Listed below are 17 crystals of two elements. For each, the minimum direct gap and formation energy were calculated with PBE, using the unnamed plane-wave code.

| crystal | structure | minimum direct gap (eV) | formation energy (eV/atom) |
|---|---|---|---|
| SiGe | wurtzite | 0.384 | 0.04 |
| Si3Ge | P3m1 | 0.620 | 0.03 |
| SiGe | Imm2 | 1.144 | 0.02 |
| GeTe | R3m | 0.766 | -0.09 |
| GaAs | zinc blende | 0.160 | -0.35 |
| Cu2O | Pn-3m | 0.475 | -0.39 |
| Rb2As3 | Fmmm | 0.422 | -0.43 |
| CdTe | zinc blende | 0.585 | -0.46 |
| ZnTe | zinc blende | 1.075 | -0.46 |
| ZnO | zinc blende | 0.641 | -1.41 |
| BaS | zinc blende | 3.423 | -1.91 |
| CdF2 | fluorite | 3.474 | -2.18 |
| MgO | Pm-3n | 2.908 | -2.55 |
| MgO | wurtzite | 3.411 | -2.62 |
| SiO2 | P6_3/mmc | 5.371 | -2.77 |
| Al2O3 | R3m | 4.007 | -2.89 |
| Al2O3 | R-3 | 5.677 | -2.92 |

The formation energy ranges from -2.92 eV/atom for Al2O3 (R-3) to 0.04 eV/atom for SiGe (wurtzite). A higher formation energy tends to go with a smaller minimum direct gap. The rule does not hold for every pair. SiGe (Imm2) and CdTe go against this tendency. SiGe (Imm2) has the higher formation energy of the two (0.02 eV/atom against -0.46 eV/atom). Yet its minimum direct gap is larger (1.144 eV against 0.585 eV). Si3Ge is a further exception. Its formation energy is higher than that of GaAs, at 0.03 eV/atom against -0.35 eV/atom. Its minimum direct gap is nevertheless larger, at 0.620 eV against 0.160 eV. The 7 crystals that contain oxygen have a mean formation energy of -2.22 eV/atom. The other crystals have a mean of -0.58 eV/atom.